### Crystals that contain oxygen: mean nearest-neighbour distance, density and band gap

This table holds mean nearest-neighbour distance, density and band gap for 12 crystals that contain oxygen, each obtained from OFR2 calculations run in VASP.

| crystal | structure | mean nearest-neighbour distance (Å) | density (g/cm³) | band gap (eV) |
|---|---|---|---|---|
| Ti3AsO2 | P-3m1 | 2.213 | 5.87 | 0.00 |
| NiBiO3 | Imma | 2.032 | 9.50 | 0.00 |
| HgO | I4/mmm | 2.427 | 12.57 | 0.00 |
| NiBiO3 | R-3c | 2.015 | 9.63 | 0.00 |
| ZnO | P6_3/mmc | 1.971 | 5.95 | 0.93 |
| TeO3 | R-3c | 1.937 | 6.30 | 1.43 |
| K2TaNbO6 | Imm2 | 2.103 | 5.83 | 2.04 |
| BaTiO3 | R3m | 2.063 | 6.08 | 2.39 |
| Rb2KNb3O9 | P3m1 | 2.070 | 5.27 | 2.45 |
| Sr3CaO4 | Pm-3m | 2.530 | 4.70 | 3.36 |
| TaNbIn2O8 | P2 | 1.961 | 7.23 | 3.45 |
| Li2O | antifluorite | 1.976 | 2.09 | 5.16 |

A larger band gap tends to go with a lower density in this set. Compare TaNbIn2O8 with Ti3AsO2: band gap 3.45 eV and 0.00 eV, density 7.23 g/cm³ and 5.87 g/cm³. Here the larger band gap comes with the higher density.